Computed density, volume per atom and formation energy for crystals that contain indium

Listed below are the density, volume per atom and formation energy of 12 crystals that contain indium, as calculated with PBE in CP2K. Unlike the other columns, the mean atomic mass was not calculated but taken from the formula.

```
crystal      structure  density (g/cm³)  volume per atom (Å³)  formation energy (eV/atom)  mean atomic mass (u)
YScIn2N4          Pmm2              6.6                13.191                       -0.76                  52.4
AlIn2N3             Cm              5.8                14.185                       -0.37                  49.8
InP            WC type              5.4                22.251                        0.18                  72.9
In3SbAsP          Imm2              5.1                30.974                       -0.17                  95.4
In3Pb2Se2         R-3m              7.5                29.096                       -0.02                 131.0
YAlInSb3          I4mm              5.9                28.122                       -0.29                  99.3
YInPdO4           I4mm              6.8                12.976                       -1.69                  53.4
KSrIn3P4         P-43m              3.6                30.874                       -0.11                  66.1
Y3InN4           Pm-3m              6.3                14.517                       -1.25                  54.7
AlIn3Bi2As2         Cm              5.9                32.959                       -0.10                 117.4
Li2AlInS4          I-4              2.7                21.796                       -1.14                  35.5
Ga2In4Sb3P3       P3m1              5.0                29.438                       -0.18                  88.1
```

At the top end of the formation energy range stands InP with 0.18 eV/atom. The bottom end is YInPdO4 with -1.69 eV/atom. As a tendency, volume per atom and formation energy rise together. Entries with a larger volume per atom generally show a higher formation energy. Against this tendency, In3SbAsP has a larger volume per atom than InP (30.974 Å³ against 22.251 Å³) but a lower formation energy (-0.17 eV/atom against 0.18 eV/atom). Similar volume per atom (13.191 Å³ for YScIn2N4, 12.976 Å³ for YInPdO4) goes here with a clearly different formation energy (-0.76 eV/atom and -1.69 eV/atom). Of the entries, 4 contain yttrium. Their mean formation energy is -1.00 eV/atom, while the remaining crystals average -0.24 eV/atom. Usually, PBE places volumes a little above measured values, and densities a little below.